**Table of effective electron mass and band gap for crystals that contain tin**

Calculated data: effective electron mass and band gap of 10 crystals that contain tin. Method: LAK. Program: VASP 6.6.1. Structures were relaxed with r2SCAN before these calculations. The mean atomic mass is given for reference. It follows directly from the formula.

```
crystal    structure  mean atomic mass (u)  electron mass (mₑ)  band gap (eV)
Sr2ZrSnO6     P4/mcc                  48.1                0.45            4.4
Al2SnPbO6      I-42m                  47.6                0.68            1.0
VSn3O8          Immm                  44.6                2.89            1.1
HfSn5N8          I-4                  63.1                0.17            1.1
TiCd2SnO6         R3                  48.7                0.37            3.0
SiSn3O8        P-4m2                  42.7                0.41            3.0
PtSnO4          P2/m                  63.0                0.44            0.5
GeSnO4         P-6m2                  42.6                0.36            3.1
YVNi2Sn2         R3m                  82.4                0.79            0.5
CsSnI3        P4/mbm                 126.5                0.13            0.7
```

Effective electron mass says little about mean atomic mass in this set. No clear pattern shows. The effective electron mass of VSn3O8 is 2.89 mₑ, the largest here. The effective electron mass of CsSnI3 is 0.13 mₑ, the smallest here.